Summary of mean nearest-neighbour distance and formation energy in crystals that contain lanthanum

Here we give calculated mean nearest-neighbour distance and formation energy for 8 crystals that contain lanthanum. All values come from MACE-MPA-0 runs in MACE.

<table>
<tr><th>crystal</th><th>structure</th><th>mean nearest-neighbour distance (Å)</th><th>formation energy (eV/atom)</th></tr>
<tr><td>LaYSc2O6</td><td>R3</td><td>2.163</td><td>-3.5316</td></tr>
<tr><td>LaYTaNbO8</td><td>C2</td><td>1.990</td><td>-3.3446</td></tr>
<tr><td>LaSc2InO6</td><td>R32</td><td>2.111</td><td>-3.0905</td></tr>
<tr><td>La3AgAu2O6</td><td>C2/m</td><td>2.140</td><td>-2.3611</td></tr>
<tr><td>KNaLa2Sn4O12</td><td>I4/mmm</td><td>2.201</td><td>-2.2510</td></tr>
<tr><td>La2Te2BrCl</td><td>P2_1/c</td><td>3.143</td><td>-1.9738</td></tr>
<tr><td>LaAuSn</td><td>P6_3mc</td><td>2.962</td><td>-0.8828</td></tr>
<tr><td>LaFeSi</td><td>P4/nmm</td><td>2.554</td><td>-0.5903</td></tr>
</table>

On the whole, entries whose mean nearest-neighbour distance is larger also show a higher formation energy. LaYSc2O6 runs against this trend: its mean nearest-neighbour distance is larger than that of LaSc2InO6 (2.163 Å against 2.111 Å), yet its formation energy, at -3.5316 eV/atom, is lower than the -3.0905 eV/atom of LaSc2InO6. In this set, the formation energy is highest for LaFeSi (-0.5903 eV/atom) and lowest for LaYSc2O6 (-3.5316 eV/atom).